We calculated the longitudinal speed of sound, density and elastic constant C13 of 8 crystals of space group P3m1 with PET-MAD-S 1.6, using UPET. The results are summarized in the table.

```json
[
  {"crystal": "TaWSiC", "longitudinal speed of sound (km/s)": 5.74, "density (g/cm³)": 12.9, "C13 (GPa)": 183.9},
  {"crystal": "Hf2MoCN2", "longitudinal speed of sound (km/s)": 5.67, "density (g/cm³)": 12.0, "C13 (GPa)": 147.7},
  {"crystal": "YSc2In3N6", "longitudinal speed of sound (km/s)": 6.96, "density (g/cm³)": 6.8, "C13 (GPa)": 88.3},
  {"crystal": "TiAl2Cu", "longitudinal speed of sound (km/s)": 5.61, "density (g/cm³)": 4.6, "C13 (GPa)": 56.7},
  {"crystal": "BeCd3SeS3", "longitudinal speed of sound (km/s)": 4.07, "density (g/cm³)": 4.6, "C13 (GPa)": 45.1},
  {"crystal": "Si5GeSn2", "longitudinal speed of sound (km/s)": 5.39, "density (g/cm³)": 4.0, "C13 (GPa)": 39.5},
  {"crystal": "CdHg2Se3", "longitudinal speed of sound (km/s)": 3.03, "density (g/cm³)": 7.0, "C13 (GPa)": 33.3},
  {"crystal": "Cd3HgTe2SeS", "longitudinal speed of sound (km/s)": 3.12, "density (g/cm³)": 6.0, "C13 (GPa)": 31.4}
]
```

Of all entries, Cd3HgTe2SeS shows the lowest elastic constant C13, 31.4 GPa, while TaWSiC shows the highest, 183.9 GPa. As a rule, the elastic constant C13 is higher where the longitudinal speed of sound is higher, though the trend is not strict. Compare YSc2In3N6 with TaWSiC: the longitudinal speed of sound is 6.96 km/s for YSc2In3N6 and 5.74 km/s for TaWSiC, so YSc2In3N6 has the higher longitudinal speed of sound. Its elastic constant C13, however, is lower, 88.3 GPa against 183.9 GPa. On average, the elastic constant C13 is 36.6 GPa for the 3 crystals that contain selenium, and 103.2 GPa for the rest. The longitudinal speed of sound of Hf2MoCN2, 5.67 km/s, is close to the 5.61 km/s of TiAl2Cu. Their values of the elastic constant C13 are well apart, 147.7 GPa and 56.7 GPa.